## Table of maximum gap near the Fermi level, change in volume per atom and distance to the site's neighbours for point defects in crystals that contain selenium

Using VASP 6.6.1 at the r2SCAN+D3(BJ) level, we calculated the maximum gap near the Fermi level, change in volume per atom and distance to the site's neighbours of 8 point defects in crystals that contain selenium. The results are tabulated below.

| crystal | crystal structure | defect | max. gap near the Fermi level (eV) | change in volume (%) | mean distance to neighbours (Å) |
|---|---|---|---|---|---|
| W2SeS3 | P3m1 | Sb-doped, cell of 36 atoms | 0.8 | 0.799 | 2.786 |
| Sn2SeS3 | Cm | 8.33% As | 0.7 | 0.368 | 2.712 |
| ZrSnSe2S2 | P3m1 | 12.5% Cl | 0.9 | -0.354 | 2.697 |
| Al8Se7S | Pm | Sb-doped, cell of 32 atoms | 1.1 | 0.973 | 2.624 |
| Ga2SeS | R3m | Sb-doped, cell of 28 atoms | 1.1 | 1.702 | 2.589 |
| HfSeS | P3m1 | Ga-doped, cell of 24 atoms | 0.3 | -1.084 | 2.562 |
| Ga4In2Se3S3 | Cm | 25% Si | 0.2 | -0.249 | 2.354 |
| Se | P3_221 | 3.7% P | 0.5 | -2.258 | 2.327 |

On the whole, the maximum gap near the Fermi level tends to rise with the change in volume per atom. The tendency does not hold for Sn2SeS3 with 8.33% As and ZrSnSe2S2 with 12.5% Cl. The change in volume per atom is 0.368 % for Sn2SeS3 with 8.33% As and -0.354 % for ZrSnSe2S2 with 12.5% Cl, while the maximum gap near the Fermi level is 0.7 eV and 0.9 eV respectively, so the maximum gap near the Fermi level of Sn2SeS3 with 8.33% As is smaller. Another such case is Ga4In2Se3S3 with 25% Si. Its change in volume per atom is larger than that of Se with 3.7% P (-0.249 % and -2.258 % respectively), yet its maximum gap near the Fermi level is smaller (0.2 eV as opposed to 0.5 eV). At 1.702 %, the change in volume per atom of Sb-doped Ga2SeS is the largest in the set. At the other end, Se with 3.7% P has a change in volume per atom of -2.258 %.